# Table of maximum zone-centre phonon frequency without LO shift, volume per atom, band gap and minimum optical phonon frequency for crystals that contain magnesium

We calculate the maximum zone-centre phonon frequency without LO shift, volume per atom, band gap and minimum optical phonon frequency of 12 crystals that contain magnesium with BLYP, using SIESTA 5.4.2, and collect the results in the table below.

```
crystal             max. phonon at Γ, no LO shift (cm⁻¹)  volume per atom (Å³)  band gap (eV)  min. optical phonon at Γ (cm⁻¹)
Ba3MgNb2O9 (P-3m1)                                 736.6                  14.6          2.643                             91.5
MgNb2Pb3O9 (P-3m1)                                 770.3                  14.0          2.642                            -96.7
MgZrN2 (P3m1)                                      628.4                  13.4          2.206                            129.8
Mg2FeH6 (Fm-3m)                                   1935.9                   7.5          1.960                           -189.6
LiMgP (P4/nmm)                                     378.1                  19.8          1.817                           -110.8
MgSiN2 (R3m)                                       996.4                  11.5          1.324                            209.9
MgTi3 (Cu3Au type)                                 287.6                  18.4          0.000                            123.1
Sr3MgO (Pm-3m)                                     188.2                  30.7          0.000                             86.6
Mg3ZnN (Pm-3m)                                     486.4                  16.1          0.000                            148.0
Ba3MgO (Pm-3m)                                     138.4                  36.6          0.000                             54.6
MgZn (Pmma)                                        252.3                  18.0          0.000                            101.0
Ca3MgO (Pm-3m)                                     239.2                  25.1          0.000                            143.9
```

- Sort the table by maximum zone-centre phonon frequency without LO shift, and the volume per atom mostly decreases along it.
- LiMgP does not fit this tendency: its maximum zone-centre phonon frequency without LO shift is higher than that of MgZn (378.1 cm⁻¹ against 252.3 cm⁻¹), yet its volume per atom is larger, 19.8 Å³ against 18.0 Å³.
- Of all entries, Ba3MgO shows the largest volume per atom (36.6 Å³) and Mg2FeH6 the smallest (7.5 Å³).
- The 5 crystals that contain oxygen have a mean volume per atom of 24.2 Å³. The others average 15.0 Å³.

A minus sign in front of a frequency marks it as imaginary. Imaginary frequencies show that this form of the structure is not stable.